Values: degree of spin polarisation near the Fermi level and net spin moment per atom of 9 crystals that contain vanadium, obtained from LAK calculations run in VASP. Each structure was first relaxed with PBEsol. The mean atomic mass is not a calculated result but follows from the formula.

| crystal | structure | degree of spin polarisation (%) | net moment per atom (μB) | mean atomic mass (u) |
|---|---|---|---|---|
| HfVO4 | R-3m | 100 | 0.167 | 48.9 |
| Ba2VSbO6 | Fm-3m | 100 | 0.200 | 54.3 |
| VMnO4 | Cmmm | 100 | 0.667 | 28.3 |
| Sr2VO4 | I4/mmm | 98 | 0.143 | 41.5 |
| VPbO4 | Cmmm | 58 | 0.165 | 53.7 |
| VGa3 | Pm-3n | 16 | 0.724 | 65.0 |
| Hf2Ti2VN5 | I4mm | 11 | 0.179 | 57.4 |
| VMnAs2 | P-3m1 | 8 | 1.070 | 63.9 |
| VPdPtSi | Pmc2_1 | 5 | 0.586 | 95.1 |

With mean atomic mass 54.3 u for Ba2VSbO6 and 53.7 u for VPbO4, the two are close, yet their degrees of spin polarisation near the Fermi level differ clearly: 100 % against 58 %. Crystals with a higher mean atomic mass mostly have a lower degree of spin polarisation near the Fermi level. Ba2VSbO6 goes against this: its mean atomic mass is higher than that of Sr2VO4 (54.3 u against 41.5 u), yet its degree of spin polarisation near the Fermi level is higher (100 % against 98 %).